## Results for crystals that contain iodine: mean nearest-neighbour distance, band gap and formation energy

Here are the mean nearest-neighbour distance, band gap and formation energy I got for 11 crystals that contain iodine. All values were calculated in VASP 6.6.1 with PBE+D3(BJ). As is usual for PBE+D3(BJ), the calculated band gaps were likely smaller than measured ones.

```
crystal    structure  mean nearest-neighbour distance (Å)  band gap (eV)  formation energy (eV/atom)
SbI3ClF7          P1                                 2.05          1.601                     -1.5534
YSbI6             R3                                 3.02          2.542                     -1.2121
BiIO          P4/nmm                                 2.69          1.602                     -1.1915
TiSnI8            P2                                 2.74          0.470                     -0.8432
Sb4S4I3Br         Pm                                 2.70          1.462                     -0.5594
Ti5AlI2       I4/mmm                                 2.79          0.000                     -0.4186
AgSbI4          P3m1                                 3.05          0.000                     -0.4004
ZnHgAsI         P3m1                                 2.61          0.000                     -0.2240
TaMoAs2I2         Cm                                 2.63          0.000                     -0.1832
As2P5I3           Cm                                 2.49          0.000                      0.0121
SnAs2P2I2        R3m                                 2.72          0.000                      0.0573
```

In this table the mean nearest-neighbour distance and the formation energy showed no clear relation.